Calculated substitution energy, density of states near the Fermi level and change in volume per atom for point defects in crystals that contain iridium

With PBEsol in Quantum ESPRESSO 7.5, we calculate the substitution energy, density of states near the Fermi level and change in volume per atom of 6 point defects in crystals that contain iridium and list them below.

| crystal | crystal structure | defect | substitution energy (eV) | DOS within 0.4 eV of the Fermi level (states/eV per atom) | change in volume (%) |
|---|---|---|---|---|---|
| HfIrRu2O8 | Immm | As-doped, cell of 24 atoms | 5.118 | 0.517 | 5.824 |
| PtIrO4 | Cmmm | Cl-doped, cell of 24 atoms | 2.927 | 0.541 | 4.413 |
| Ti3IrSi4 | Pm | Al-doped, cell of 32 atoms | 0.743 | 0.558 | 0.596 |
| IrO2 | P4_2/mnm | F-doped, cell of 24 atoms | 0.548 | 0.461 | 1.074 |
| YIr2 | cubic Laves | Cu-doped, cell of 24 atoms | 0.501 | 0.680 | -0.690 |
| CaIr2 | cubic Laves | Pt-doped, cell of 24 atoms | -0.811 | 0.836 | 0.279 |

Of all entries, Pt-doped CaIr2 shows the highest density of states near the Fermi level (0.836 states/eV per atom), while F-doped IrO2 shows the lowest density of states near the Fermi level (0.461 states/eV per atom). On the whole, the crystals with the higher density of states near the Fermi level have the smaller change in volume per atom. Compare As-doped HfIrRu2O8 and F-doped IrO2. The density of states near the Fermi level of As-doped HfIrRu2O8 is higher, 0.517 states/eV per atom against 0.461 states/eV per atom, but its change in volume per atom is larger: 5.824 % against 1.074 %. On average, the density of states near the Fermi level is 0.506 states/eV per atom for the 3 crystals that contain oxygen and 0.691 states/eV per atom for the others. The defects are neutral, and their energies refer to atoms exchanged with the pure elements.